### Computed density of states near the Fermi level, outward shift of the neighbours and defect formation energy for a set of point defects in crystals that contain aluminium

Calculated values of density of states near the Fermi level, outward shift of the neighbours and defect formation energy are given for 6 point defects in crystals that contain aluminium. All calculations were carried out in the unnamed plane-wave code at the LDA level.

```
crystal,crystal structure,defect,DOS within 0.4 eV of the Fermi level (states/eV per atom),mean outward shift of neighbours (Å),defect formation energy (eV)
Al2Ga4PN5,P3m1,"N vacancy (site 3 of 5), cell of 35 atoms",0.12,-0.175,3.34
Al3GaIn2As6,C2/m,"Al vacancy (site 2 of 2), cell of 35 atoms",0.30,-0.104,1.40
AlGaBiAs,R3m,"Ga-on-As antisite, cell of 28 atoms",0.21,-0.061,1.12
TiTaAl2,C2/m,"Ti vacancy (next to 8 Al, 2 Ta and 2 Ti), cell of 35 atoms",0.64,-0.018,2.30
MgSc4Al2Cd,R-3m,"Sc-on-Al antisite, cell of 32 atoms",0.92,-0.006,2.02
Ti5Al2C3,R-3m,"Al-on-Ti antisite (site 3 of 3), cell of 40 atoms",0.35,0.030,1.78
```

For most crystals in the table, a larger outward shift of the neighbours is accompanied by a higher density of states near the Fermi level. An exception to this tendency is the Ga-on-As antisite in AlGaBiAs: its outward shift of the neighbours is larger than that of the Al vacancy in Al3GaIn2As6 (-0.061 Å against -0.104 Å), yet its density of states near the Fermi level is lower (0.21 states/eV per atom against 0.30 states/eV per atom). The average density of states near the Fermi level differs between the 3 crystals that contain gallium (0.21 states/eV per atom) and the rest of the table (0.64 states/eV per atom). Defects are modelled as neutral. The atoms added or removed are exchanged with the pure elements in the energies given.